**Volume per atom and band gap for a set of crystals of space group R-3m**

Table 1 lists the volume per atom and band gap of 10 crystals of space group R-3m, calculated at the MS2 level with VASP.

```
crystal	volume per atom (Å³)	band gap (eV)
LiAlO2	7.92	7.1
B6As	9.16	2.9
CsLuS2	27.34	2.3
CaP2C	27.08	0.9
CuBiCl4	23.83	0.7
FePd	13.46	0.0
AlRu	13.78	0.0
MgAl	19.21	0.0
AgRu	14.85	0.0
Ti5C2N3	9.73	0.0
```

No clear relation between band gap and volume per atom is apparent in this table.